The table below lists bulk modulus, Young's modulus, mean nearest-neighbour distance and formation energy for 18 crystals of space group Pm-3m. All values were calculated with PET-OMAD-S in UPET.

```
crystal   bulk modulus (GPa)  Young's modulus (GPa)  mean nearest-neighbour distance (Å)  formation energy (eV/atom)
TiAl3N4                257.6                  521.0                                2.049                     −1.4000
TaW3C4                 352.5                  362.9                                2.185                     −0.0049
Zr3TiC4                216.2                  356.4                                2.295                     −0.8670
Zr3HfC4                225.8                  354.5                                2.327                     −0.9514
Ti3InN4                249.6                  347.2                                2.168                     −1.2030
Zr3TiN4                240.4                  342.0                                2.241                     −1.9211
YIn3N4                 158.6                  248.3                                2.358                     −0.3303
Nb4Si3C                178.3                  192.4                                2.477                     −0.1128
Ti3PbB                 123.5                  174.3                                2.335                     −0.4068
Y4P3S                   97.2                  145.9                                2.784                     −1.8574
Sc3PbS4                 88.8                   99.5                                2.685                     −1.4432
Y4Bi3As                 63.2                   91.1                                3.063                     −1.0646
Sr3PbS4                 52.0                   75.7                                2.978                     −1.8039
Li4H3Cl                 33.0                   67.0                                2.245                     −0.6718
La4Te3S                 68.7                   46.0                                3.125                     −1.5043
Cd8Cu3Pt                75.3                   42.7                                2.681                      0.0487
Rb3KCl4                 16.7                   22.2                                3.240                     −1.9723
K3LiI4                  13.6                   16.5                                3.408                     −1.4603
```

The bulk modulus of TaW3C4 is the highest here, 352.5 GPa. The bulk modulus of K3LiI4 is the lowest, 13.6 GPa. Crystals with a higher Young's modulus mostly have a higher bulk modulus as well. It is a tendency, not a strict rule.

Sr3PbS4 is one case that doesn't fit. Its Young's modulus of 75.7 GPa is higher than the 42.7 GPa of Cd8Cu3Pt. Its bulk modulus of 52.0 GPa is lower than the 75.3 GPa of Cd8Cu3Pt. Similar Young's modulus doesn't mean similar bulk modulus here. TaW3C4 and Zr3TiC4 have 362.9 GPa and 356.4 GPa for the first, and 352.5 GPa and 216.2 GPa for the second.